**The densities of crystals that contain tungsten**

For 11 crystals that contain tungsten I calculated the densities with BLYP, running the calculations in VASP. The results are in the table that follows. The mean atomic mass is not a result of the calculations. It follows from the formula.

```
crystal            density (g/cm³)  mean atomic mass (u)
HfW2N (Cmmm)                15.202                140.04
WSiAs (P4/nmm)               9.527                 95.62
V2FeW (Heusler)             10.330                 85.39
Ti3Zn2W (P4/mmm)             7.673                 76.37
Ti3Cu2W (P4/mmm)             7.951                 75.76
TiAl2W (P4/mmm)              7.278                 71.42
HfWO4 (Cmmm)                 9.429                 71.05
Ba2MgWO6 (Fm-3m)             6.732                 57.88
Al5W (P6_322)                5.518                 53.12
BaSrMgWO6 (F-43m)            6.401                 52.91
Al10WMo (P312)               4.749                 45.80
```

Of all the crystals here, HfW2N has the highest density (15.202 g/cm³), while Al10WMo has the lowest (4.749 g/cm³). On the whole, the mean atomic mass is higher where the density is higher, though not in every case. Compare HfWO4 with Ti3Zn2W. Although HfWO4 has the higher density, 9.429 g/cm³ against 7.673 g/cm³, its mean atomic mass of 71.05 u is lower than that of Ti3Zn2W, 76.37 u. The volume per atom explains why Ti3Zn2W is less dense than HfWO4 despite its heavier atoms. It is 16.527 Å³ for Ti3Zn2W but only 12.513 Å³ for HfWO4. Of the crystals in the table, 3 contain aluminium. Their mean density is 5.848 g/cm³, while the others average 9.156 g/cm³.